## Table of crystals of space group P3m1 with density of states near the Fermi level, volume per atom and formation energy

For 10 crystals of space group P3m1 I ran PBEsol calculations in VASP. The table gives the resulting density of states near the Fermi level, volume per atom and formation energy.

```
crystal	DOS within 0.2 eV of the Fermi level (states/eV per atom)	volume per atom (Å³)	formation energy (eV/atom)
Si2Ge3Pb	0.162	24.61	0.1971
AlGa3Sb2P2	0.064	24.22	-0.2195
In2BAsP2	0.084	21.45	0.1564
SrMgCuP2	0.467	20.42	-0.6514
InBAsP	0.084	19.07	0.1510
Ni2AgSn2	0.366	16.64	-0.2001
InAuO2	0.402	16.50	-0.4702
In2Ni2Cu	0.567	15.62	-0.0722
AlW	0.690	15.58	0.1406
Al2NiCu	0.427	13.10	-0.1027
```

A higher density of states near the Fermi level tends to go with a smaller volume per atom, though not in every case. SrMgCuP2 and Ni2AgSn2 go against this. SrMgCuP2 has the higher density of states near the Fermi level (0.467 states/eV per atom against 0.366 states/eV per atom), yet its volume per atom is larger: 20.42 Å³ against 16.64 Å³. The density of states near the Fermi level ranges from 0.064 states/eV per atom for AlGa3Sb2P2 to 0.690 states/eV per atom for AlW. Mean density of states near the Fermi level: 0.175 states/eV per atom for the 4 crystals that contain phosphorus, 0.436 states/eV per atom for the rest.